Here we collect calculated distance to the site's neighbours, density of states near the Fermi level and change in volume per atom for 14 point defects in crystals that contain indium. The calculations used PBE and were run in GPAW.

| crystal | crystal structure | defect | mean distance to neighbours (Å) | DOS within 0.4 eV of the Fermi level (states/eV per atom) | change in volume (%) |
|---|---|---|---|---|---|
| LaIn3 | Cu3Au type | 16.7% Sb | 3.39 | 0.57 | 0.694 |
| GaInBi2 | R-3m | Cd-doped, cell of 28 atoms | 3.11 | 0.58 | -0.459 |
| ScTaInC | P-6m2 | 25% Pb | 3.22 | 0.34 | 0.473 |
| In3Pd5 | Pbam | 16.7% Al | 2.86 | 0.35 | -2.354 |
| Mg5In2 | C2/m | 25% Ga | 2.97 | 0.37 | -2.607 |
| Ti3InC | Pm-3m | 25% Mg | 3.00 | 0.70 | 0.120 |
| Ga2InAu2 | P6_3/mmc | Cd-doped, cell of 30 atoms | 2.90 | 0.37 | -0.139 |
| GaInSbAs | P3m1 | 25% Sn | 2.78 | 0.19 | 1.490 |
| LuInAu2 | Heusler | 12.5% Al | 2.83 | 0.37 | -0.914 |
| InBP2 | R3m | Pb-doped, cell of 28 atoms | 2.59 | 0.17 | 0.637 |
| AlInBAs3 | P3m1 | Hg-doped, cell of 24 atoms | 2.61 | 0.11 | -1.088 |
| In2BiSb | P4mm | 25% Sn | 3.22 | 0.42 | -0.875 |
| LiInSn | half-Heusler | Pb-doped, cell of 24 atoms | 3.04 | 0.21 | 2.233 |
| Ti2InC | P6_3/mmc | 25% Ag | 3.05 | 0.50 | -1.378 |

Ti3InC with 25% Mg has the highest density of states near the Fermi level in the table (0.70 states/eV per atom), and Hg-doped AlInBAs3 the lowest (0.11 states/eV per atom). Crystals with a higher density of states near the Fermi level mostly have a larger distance to the site's neighbours as well, though this is a tendency and not a strict rule. Ti3InC with 25% Mg and ScTaInC with 25% Pb go against this trend. Ti3InC with 25% Mg has the higher density of states near the Fermi level of the two (0.70 states/eV per atom against 0.34 states/eV per atom), yet its distance to the site's neighbours (3.00 Å) is smaller than that of ScTaInC with 25% Pb (3.22 Å). The mean density of states near the Fermi level is 0.51 states/eV per atom for the 3 crystals that contain carbon and 0.34 states/eV per atom for all others.